Crystals of space group Iba2: volume per atom, lattice parameter c and lattice parameter b

Calculations with r2SCAN in VASP supply the volume per atom, lattice parameter c and lattice parameter b of the 6 crystals of space group Iba2 shown below.

```
crystal  volume per atom (Å³)  c (Å)  b (Å)
SiC                    10.061   5.40   5.52
GeC                    11.581   5.71   5.71
GeB                    13.266   6.13   6.42
SiGe                   19.566   6.79   6.79
SiSn                   24.651   7.34   7.33
GeSn                   26.337   7.51   7.51
```

Of the crystals in the table, GeSn has the largest volume per atom, at 26.337 Å³, and SiC the smallest, at 10.061 Å³. Ordered by their lattice parameter c, the crystals also stand in order of their volume per atom. There is no exception in this table.